For 7 platinum-doped crystals that contain titanium, the density of states near the Fermi level and substitution energy were calculated with HSE06, using the unnamed code. The results are given in the following table.

```
crystal   crystal structure                      defect  DOS within 0.4 eV of the Fermi level (states/eV per atom)  substitution energy (eV)
Ti                      hcp  Pt-doped, cell of 36 atoms                                                       0.73                      −1.6
Ti2Pd                I4/mmm  Pt-doped, cell of 27 atoms                                                       0.50                      −0.9
TiN               rock salt  Pt-doped, cell of 54 atoms                                                       0.28                       7.9
Ti5Ni4P4               I4/m  Pt-doped, cell of 26 atoms                                                       0.45                       0.1
TiCo2           cubic Laves  Pt-doped, cell of 24 atoms                                                       0.89                      −1.4
TiAu                 P4/nmm  Pt-doped, cell of 32 atoms                                                       0.40                      −0.9
TiSi                   Pnma  Pt-doped, cell of 32 atoms                                                       0.36                       0.4
```

As a tendency, the crystals whose substitution energy is higher show a lower density of states near the Fermi level. Pt-doped Ti5Ni4P4 and Pt-doped TiAu do not follow the tendency. The substitution energy is 0.1 eV for Pt-doped Ti5Ni4P4 and −0.9 eV for Pt-doped TiAu, so higher for Pt-doped Ti5Ni4P4, while the density of states near the Fermi level of Pt-doped Ti5Ni4P4 (0.45 states/eV per atom) is higher than that of Pt-doped TiAu (0.40 states/eV per atom). The highest density of states near the Fermi level in the table is that of Pt-doped TiCo2, at 0.89 states/eV per atom, and the lowest is that of Pt-doped TiN, at 0.28 states/eV per atom.

Each defect is neutral. Atoms added or removed are exchanged with the pure elements, and the energies refer to this.